### Table of density and band gap: crystals of space group R-3m

For 7 crystals of space group R-3m, the following table gives the density and band gap. All values were calculated with SOGGA, using VASP 6.6.1.

```
crystal,density (g/cm³),band gap (eV)
Ti2Co3Ir3,13.9,0.0
V2Ir3Ru3,15.3,0.0
CaZrN2,5.1,0.3
CaHfN2,8.1,0.4
Al4C3,3.0,1.1
B,2.5,1.2
MgCN2,2.5,3.6
```

There is a tendency for band gap and density to run in opposite directions: a larger band gap generally comes with a lower density. The tendency has exceptions. One is CaHfN2, which has a larger band gap than CaZrN2 (0.4 eV against 0.3 eV) but a density of 8.1 g/cm³, higher than the 5.1 g/cm³ of CaZrN2.